## Crystals of space group P4/nmm: transverse speed of sound, elastic constant C12 and elastic constant C33

For this table we took 12 crystals of space group P4/nmm and ran PBEsol calculations in VASP to get their transverse speed of sound, elastic constant C12 and elastic constant C33.

| crystal | transverse speed of sound (km/s) | C12 (GPa) | C33 (GPa) |
|---|---|---|---|
| CsMgBi | 1.429 | 5.8 | 23 |
| RbMgBi | 1.587 | 7.3 | 28 |
| KMgBi | 1.720 | 7.0 | 33 |
| RbCdP | 1.922 | 14.1 | 37 |
| LaRuC | 2.169 | 78.9 | 52 |
| YAgSb2 | 2.214 | 65.1 | 88 |
| HfSiTe | 2.259 | 52.1 | 35 |
| ZrTiAg | 2.420 | 109.5 | 190 |
| ThTeO | 2.522 | 81.2 | 119 |
| Na2GaH4ClO4 | 2.552 | 22.6 | 48 |
| ZrPtGe2 | 2.734 | 128.0 | 209 |
| WSiAs | 2.853 | 164.1 | 313 |

When we lined up elastic constant C12 against elastic constant C33, the crystals with a higher elastic constant C12 mostly had a higher elastic constant C33 too, though not in every case. One exception was RbMgBi against KMgBi. RbMgBi had the higher elastic constant C12 (7.3 GPa against 7.0 GPa), yet its elastic constant C33 was lower, 28 GPa against 33 GPa. The highest elastic constant C33 in the table belonged to WSiAs (313 GPa), and the lowest elastic constant C33 belonged to CsMgBi (23 GPa). Swapping one element for the next one down its group, as in KMgBi 33 GPa, RbMgBi 28 GPa, CsMgBi 23 GPa, lowered the elastic constant C33 at each step.